## Calculated elastic constant C33 and longitudinal speed of sound of crystals that contain zinc

I calculated the elastic constant C33 and longitudinal speed of sound of 12 crystals that contain zinc with SevenNet-l3i5, using SevenNet, and put the results in the table below. The mean atomic mass in the table is taken from the formula and is not a calculation result.

```
crystal               mean atomic mass (u)  C33 (GPa)  longitudinal speed of sound (km/s)
ZnCd2Te3 (I-4m2)                       112         49                               3.211
Zn3Cd2Se2S3 (R3m)                       68        103                               4.164
Zn3CdSe2S2 (P3m1)                       66        111                               4.231
MgZn2S3 (P3m1)                          42        114                               5.460
ZnCd2F6 (P-3m1)                         45        125                               4.543
ZnCuO2 (P-4m2)                          40        131                               5.234
CaZn3O4 (P3m1)                          38        171                               5.535
ZnF2 (rutile)                           34        180                               5.486
Sc2ZnGeN4 (P-6m2)                       35        202                               6.678
Mg2Zn3O5 (R3m)                          32        217                               6.443
ScZn4InO7 (P6_3/mmc)                    41        218                               6.116
Zn2Fe3Co3C2 (P4mm)                      50        352                               5.779
```

Zn2Fe3Co3C2 has the highest elastic constant C33 in the table at 352 GPa, and ZnCd2Te3 has the lowest elastic constant C33 at 49 GPa. The longitudinal speed of sound and the elastic constant C33 follow each other fairly well: a higher longitudinal speed of sound mostly means a higher elastic constant C33, with some exceptions. It doesn't hold for every pair. For Sc2ZnGeN4 I get a longitudinal speed of sound of 6.678 km/s and an elastic constant C33 of 202 GPa, for Zn2Fe3Co3C2 a longitudinal speed of sound of 5.779 km/s and an elastic constant C33 of 352 GPa, so Sc2ZnGeN4 has the higher longitudinal speed of sound but its elastic constant C33 is lower.